Crystals with the half-Heusler structure that contain silicon: calculated Poisson's ratio, formation energy, Fermi velocity and maximum zone-centre phonon frequency without LO shift

Below are the calculated Poisson's ratio, formation energy, Fermi velocity and maximum zone-centre phonon frequency without LO shift of 9 crystals with the half-Heusler structure that contain silicon. All values come from PBE calculations in VASP.

\begin{tabular}{lrrrr}
\hline
crystal & Poisson's ratio & formation energy (eV/atom) & mean Fermi velocity (×10⁵ m/s) & max. phonon at Γ, no LO shift (cm⁻¹) \\
\hline
GaCuSi & 0.4205 & 0.11 & 8.994 & 258.3 \\
CoPdSi & 0.3471 & -0.39 & 4.302 & 360.1 \\
TaNiSi & 0.3306 & -0.33 & 3.737 & 296.6 \\
IrMoSi & 0.3626 & -0.28 & 3.719 & 283.6 \\
NbNiSi & 0.3245 & -0.38 & 3.057 & 293.9 \\
PtMoSi & 0.4868 & 0.06 & 2.372 & 246.1 \\
VRuSi & 0.4073 & -0.25 & 2.240 & 276.2 \\
CoMoSi & 0.3239 & -0.21 & 1.809 & 317.5 \\
VNiSi & 0.3108 & -0.33 & 1.348 & 321.8 \\
\hline
\end{tabular}

As a tendency, the Poisson's ratio is lower for the crystals with a higher maximum zone-centre phonon frequency without LO shift. CoPdSi does not follow this tendency: its maximum zone-centre phonon frequency without LO shift is higher than that of NbNiSi (360.1 cm⁻¹ compared with 293.9 cm⁻¹), yet its Poisson's ratio is higher (0.3471 compared with 0.3245).